Calculated minimum optical phonon frequency and maximum zone-centre phonon frequency without LO shift of crystals of three elements

For 14 crystals of three elements, the minimum optical phonon frequency and maximum zone-centre phonon frequency without LO shift given below were obtained from PET-OMat-S calculations carried out in UPET 0.3.1.

```json
[
  {"crystal": "CdNiBi8 (C222)", "min. optical phonon at Γ (cm⁻¹)": 22.04, "max. phonon at Γ, no LO shift (cm⁻¹)": 136},
  {"crystal": "Na2IBr (P4/mmm)", "min. optical phonon at Γ (cm⁻¹)": 41.52, "max. phonon at Γ, no LO shift (cm⁻¹)": 152},
  {"crystal": "La5Pb3Cl (P6_3/mcm)", "min. optical phonon at Γ (cm⁻¹)": 36.22, "max. phonon at Γ, no LO shift (cm⁻¹)": 193},
  {"crystal": "GaSbAs2 (P-4m2)", "min. optical phonon at Γ (cm⁻¹)": 42.58, "max. phonon at Γ, no LO shift (cm⁻¹)": 197},
  {"crystal": "MgZnSe2 (R-3m)", "min. optical phonon at Γ (cm⁻¹)": 37.08, "max. phonon at Γ, no LO shift (cm⁻¹)": 252},
  {"crystal": "InMo4Se8 (F-43m)", "min. optical phonon at Γ (cm⁻¹)": 83.68, "max. phonon at Γ, no LO shift (cm⁻¹)": 312},
  {"crystal": "Nb3Si4As2 (C222)", "min. optical phonon at Γ (cm⁻¹)": 119.18, "max. phonon at Γ, no LO shift (cm⁻¹)": 377},
  {"crystal": "Al3Cu2Ir (Fmm2)", "min. optical phonon at Γ (cm⁻¹)": 72.91, "max. phonon at Γ, no LO shift (cm⁻¹)": 392},
  {"crystal": "NiPdSi2 (Pmmn)", "min. optical phonon at Γ (cm⁻¹)": 88.24, "max. phonon at Γ, no LO shift (cm⁻¹)": 398},
  {"crystal": "Mg4As2Se (P-6m2)", "min. optical phonon at Γ (cm⁻¹)": -32.09, "max. phonon at Γ, no LO shift (cm⁻¹)": 421},
  {"crystal": "ZrGeN2 (P-6m2)", "min. optical phonon at Γ (cm⁻¹)": -217.95, "max. phonon at Γ, no LO shift (cm⁻¹)": 519},
  {"crystal": "KCoO2 (I-42d)", "min. optical phonon at Γ (cm⁻¹)": -50.77, "max. phonon at Γ, no LO shift (cm⁻¹)": 618},
  {"crystal": "ScGaN2 (R3m)", "min. optical phonon at Γ (cm⁻¹)": 126.01, "max. phonon at Γ, no LO shift (cm⁻¹)": 622},
  {"crystal": "GaAlN2 (P-6m2)", "min. optical phonon at Γ (cm⁻¹)": -311.44, "max. phonon at Γ, no LO shift (cm⁻¹)": 656}
]
```

With 126.01 cm⁻¹, ScGaN2 has the highest minimum optical phonon frequency of all entries, whereas the minimum optical phonon frequency of GaAlN2, -311.44 cm⁻¹, is the lowest. Maximum zone-centre phonon frequency without LO shift and minimum optical phonon frequency do not appear to be related in any clear way here. A similar maximum zone-centre phonon frequency without LO shift does not imply a similar minimum optical phonon frequency: KCoO2 and ScGaN2 agree closely in maximum zone-centre phonon frequency without LO shift (618 cm⁻¹ and 622 cm⁻¹), yet their minimum optical phonon frequencies are -50.77 cm⁻¹ and 126.01 cm⁻¹. Separating the 3 crystals that contain nitrogen from the others gives mean minimum optical phonon frequencies of -134.46 cm⁻¹ and 41.87 cm⁻¹, respectively. The table reports imaginary phonon frequencies with a negative sign. Their presence indicates that the structure as given is not a stable one.